# Effective electron mass, lattice parameter b, formation energy and lattice parameter a of crystals of space group P2

We calculated the effective electron mass, lattice parameter b, formation energy and lattice parameter a of 6 crystals of space group P2. The method was rSCAN, and the program was VASP.

```json
[
  {"crystal": "MgZnTe2O8", "electron mass (mₑ)": 0.3, "b (Å)": 5.6091, "formation energy (eV/atom)": -1.5970, "a (Å)": 4.681},
  {"crystal": "MgZnMo2O8", "electron mass (mₑ)": 1.5, "b (Å)": 5.7000, "formation energy (eV/atom)": -2.2986, "a (Å)": 4.669},
  {"crystal": "MgZnW2O8", "electron mass (mₑ)": 1.7, "b (Å)": 5.6896, "formation energy (eV/atom)": -2.4089, "a (Å)": 4.668},
  {"crystal": "ScTa2AlO8", "electron mass (mₑ)": 1.8, "b (Å)": 5.5911, "formation energy (eV/atom)": -3.3737, "a (Å)": 4.650},
  {"crystal": "LaScTa2O8", "electron mass (mₑ)": 2.4, "b (Å)": 5.7112, "formation energy (eV/atom)": -3.5009, "a (Å)": 5.103},
  {"crystal": "LuScTa2O8", "electron mass (mₑ)": 1.8, "b (Å)": 5.7103, "formation energy (eV/atom)": -3.5417, "a (Å)": 4.910}
]
```

LaScTa2O8 has the largest lattice parameter a in the table, 5.103 Å. ScTa2AlO8 has the smallest, 4.650 Å. The lattice parameter b and the lattice parameter a tend to rise together. A larger lattice parameter b usually comes with a larger lattice parameter a. Among the departures from this tendency is MgZnMo2O8. Its lattice parameter b of 5.7000 Å exceeds the 5.6091 Å of MgZnTe2O8, whereas its lattice parameter a (4.669 Å) is smaller than the 4.681 Å found for MgZnTe2O8. The mean lattice parameter a is 4.888 Å for the 3 crystals that contain tantalum, and 4.673 Å for the rest.